For 13 crystals with the wurtzite structure, the lattice parameter a, density and minimum direct gap given below were obtained from rSCAN calculations performed with VASP. The values of the mean atomic mass derive from the formula of each crystal, not from the calculations.

| crystal | a (Å) | mean atomic mass (u) | density (g/cm³) | minimum direct gap (eV) |
|---|---|---|---|---|
| AlP | 3.859 | 28.98 | 2.35 | 2.904 |
| GaN | 3.187 | 41.87 | 6.10 | 2.356 |
| LaN | 4.149 | 76.46 | 5.82 | 1.760 |
| AlN | 3.101 | 20.49 | 3.29 | 4.965 |
| MgTe | 4.574 | 75.95 | 3.73 | 3.067 |
| ZnO | 3.237 | 40.69 | 5.71 | 1.241 |
| ZnSe | 4.000 | 72.18 | 5.27 | 1.893 |
| AlSb | 4.358 | 74.37 | 4.18 | 1.352 |
| BAs | 3.366 | 42.87 | 5.21 | 2.437 |
| CdTe | 4.637 | 120.00 | 5.63 | 1.140 |
| InP | 4.166 | 72.90 | 4.71 | 1.091 |
| BeO | 2.687 | 12.51 | 3.04 | 8.599 |
| MgO | 3.279 | 20.15 | 2.87 | 4.235 |

The lattice parameter a tends to be larger where the mean atomic mass is higher, although the trend is not strict. An exception is GaN: its mean atomic mass (41.87 u) is higher than that of AlP (28.98 u), yet its lattice parameter a (3.187 Å) is smaller than that of AlP (3.859 Å). The 3 crystals that contain oxygen have a mean lattice parameter a of 3.068 Å, compared with 3.940 Å for the remainder. The lattice parameter a is largest for CdTe (4.637 Å) and smallest for BeO (2.687 Å).